**Calculated change in volume per atom and density of states near the Fermi level of point defects in crystals that contain aluminium**

For 12 point defects in crystals that contain aluminium, the change in volume per atom and density of states near the Fermi level were calculated with HSE06 in the unnamed code, and the results are collected in the following table.

```
crystal	crystal structure	defect	change in volume (%)	DOS within 0.4 eV of the Fermi level (states/eV per atom)
TiAlCu2	Heusler	Ga-doped, cell of 32 atoms	-0.084	0.3
Al6CoRh2Ru3	Cmmm	Ni-doped, cell of 48 atoms	0.200	0.3
Al2Pt	antifluorite	6.25% Zn	0.244	0.3
AlP	NiAs type	2.78% Si	0.352	0.1
AlCo2Si2	P-3m1	Mn-doped, cell of 30 atoms	0.567	0.3
AlPt	P2_13	Ag-doped, cell of 32 atoms	0.709	0.1
Nb2AlC	P6_3/mmc	12.5% Sn	1.034	0.3
AlPt3	I4/mcm	Pb-doped, cell of 32 atoms	1.983	0.4
NbAl3	I4/mmm	6.67% In	2.021	0.1
Al	fcc	Sb-doped, cell of 36 atoms	2.029	0.3
TiAl3	I4/mmm	8.33% In	2.990	0.3
Ti2AlN	P6_3/mmc	6.25% Pb	3.663	0.3
```

Within this set of crystals, the change in volume per atom shows no evident dependence on the density of states near the Fermi level. Among the crystals listed, Ti2AlN with 6.25% Pb has the largest change in volume per atom, at 3.663 %, whereas the smallest change in volume per atom, -0.084 %, belongs to Ga-doped TiAlCu2. Averaged over the 3 crystals that contain titanium, the change in volume per atom amounts to 2.190 %. For the rest of the table the corresponding mean is 1.015 %.